Volume per atom and Young's modulus for a set of crystals that contain indium

The volume per atom and Young's modulus of 13 crystals that contain indium were obtained from SevenNet-0 calculations run in SevenNet, and the results are tabulated here.

\begin{tabular}{lrrr}
\hline
crystal & structure & volume per atom (Å³) & Young's modulus (GPa) \\
\hline
Sc6InN7 & C2/m & 11.634 & 254 \\
YSc2InN4 & P4/mmm & 12.846 & 242 \\
YSc2InN4 & Cmmm & 12.743 & 206 \\
AlIn3O6 & R32 & 12.060 & 164 \\
InPt3 & Cu3Au type & 16.649 & 108 \\
Sc2InBN4 & Cm & 14.451 & 71 \\
In4Ni5Cu2Ag2Pd3 & Cm & 15.146 & 70 \\
GaIn4As2P3 & I-4m2 & 26.438 & 68 \\
MgIn2N2F2 & F-43m & 14.999 & 66 \\
GaInSbAs & I2\_12\_12\_1 & 29.782 & 44 \\
InNiCuSb & P2\_1 & 17.777 & 43 \\
GaIn2BiSe6 & R3 & 26.927 & 21 \\
In2TeS & R-3m & 27.270 & 15 \\
\hline
\end{tabular}

- Crystals with a larger volume per atom mostly had a lower Young's modulus.
- The tendency did not hold for YSc2InN4 (P4/mmm) and AlIn3O6. YSc2InN4 (P4/mmm) had a volume per atom of 12.846 Å³ and a Young's modulus of 242 GPa, while AlIn3O6 had 12.060 Å³ and 164 GPa, so the larger volume per atom came with the higher Young's modulus.
- A mean Young's modulus of 193 GPa was found for the 4 crystals that contain scandium, compared with 67 GPa for the remaining ones.
- The highest Young's modulus in the table, 254 GPa, was found for Sc6InN7. The lowest, 15 GPa, was found for In2TeS.